The table below lists the volume per atom and formation energy of 10 crystals that contain tin, calculated with PBE+D3(BJ) in VASP.

```
crystal	structure	volume per atom (Å³)	formation energy (eV/atom)
CuSn5O6	Pmm2	17.2	-1.186
TiNbSnS6	Cm	19.8	-0.979
CdCu2SnSe4	C2	20.1	-0.214
HfPt2SnS8	C2/m	20.1	-0.725
WSnSe2S2	Cm	21.8	-0.305
GeSnSeS3	Pm	21.8	-0.368
NbSn3Se6S2	P3m1	23.7	-0.485
GeSnSe4	C2/m	23.9	-0.242
MgSnAs2	R3m	27.4	-0.215
NbSn3Te8	P-6m2	28.9	-0.097
```

On the whole, crystals with a larger volume per atom also tend to have a higher formation energy, although the trend is not without exceptions. The tendency does not hold for NbSn3Se6S2 and CdCu2SnSe4. With a larger volume per atom (23.7 Å³ against 20.1 Å³), NbSn3Se6S2 still has a lower formation energy (−0.485 eV/atom against −0.214 eV/atom). The formation energy ranges from −1.186 eV/atom for CuSn5O6 up to −0.097 eV/atom for NbSn3Te8. A similar volume per atom does not guarantee a similar formation energy. For TiNbSnS6 and CdCu2SnSe4 the volume per atom is 19.8 Å³ and 20.1 Å³, but the formation energy is −0.979 eV/atom and −0.214 eV/atom. Among the crystals, 5 contain selenium. Their formation energy averages −0.323 eV/atom, and that of the others averages −0.640 eV/atom.